I used MACE with MACE-MPA-0+D3(BJ) to calculate the Poisson's ratio, density, Young's modulus and elastic constant C11 of the 14 crystals of space group R3m in this table.

<table>
<tr><th>crystal</th><th>Poisson's ratio</th><th>density (g/cm³)</th><th>Young's modulus (GPa)</th><th>C11 (GPa)</th></tr>
<tr><td>AgBiAsI</td><td>0.40</td><td>7.755</td><td>23.8</td><td>58.91</td></tr>
<tr><td>BiSbSe3</td><td>0.30</td><td>6.909</td><td>42.4</td><td>70.59</td></tr>
<tr><td>GaTlTeSe</td><td>0.27</td><td>6.670</td><td>37.8</td><td>63.41</td></tr>
<tr><td>BiAsTe2S</td><td>0.21</td><td>6.594</td><td>30.3</td><td>63.04</td></tr>
<tr><td>Mg2Pb3SeS4</td><td>0.29</td><td>6.359</td><td>75.1</td><td>89.28</td></tr>
<tr><td>Y2AlInN4</td><td>0.29</td><td>6.239</td><td>232.3</td><td>306.84</td></tr>
<tr><td>YSc2InN4</td><td>0.23</td><td>5.871</td><td>302.5</td><td>372.57</td></tr>
<tr><td>Ga2In2Te3S</td><td>0.25</td><td>5.534</td><td>37.4</td><td>56.63</td></tr>
<tr><td>ZnCd4TeSe4</td><td>0.37</td><td>5.526</td><td>33.8</td><td>64.67</td></tr>
<tr><td>In4TeSe2S</td><td>0.28</td><td>5.309</td><td>30.0</td><td>56.08</td></tr>
<tr><td>Sc2Al2InN5</td><td>0.25</td><td>5.275</td><td>333.3</td><td>416.80</td></tr>
<tr><td>In4Se3S</td><td>0.26</td><td>5.133</td><td>41.9</td><td>70.51</td></tr>
<tr><td>MgZn4O5</td><td>0.36</td><td>5.016</td><td>113.0</td><td>211.47</td></tr>
<tr><td>Al5As3P2</td><td>0.32</td><td>3.232</td><td>98.9</td><td>151.46</td></tr>
</table>

Of all entries, Sc2Al2InN5 comes out with the highest Young's modulus (333.3 GPa). The lowest Young's modulus is that of AgBiAsI, at 23.8 GPa. Sorting by Young's modulus roughly sorts by elastic constant C11 too, since higher Young's moduli tend to come with higher elastic constants C11. Ga2In2Te3S and BiAsTe2S go against this. Ga2In2Te3S has the higher Young's modulus of the two, 37.4 GPa compared with 30.3 GPa, but its elastic constant C11, 56.63 GPa, is lower than the 63.04 GPa of BiAsTe2S. The 3 crystals that contain nitrogen have a mean Young's modulus of 289.4 GPa, the others one of 51.3 GPa.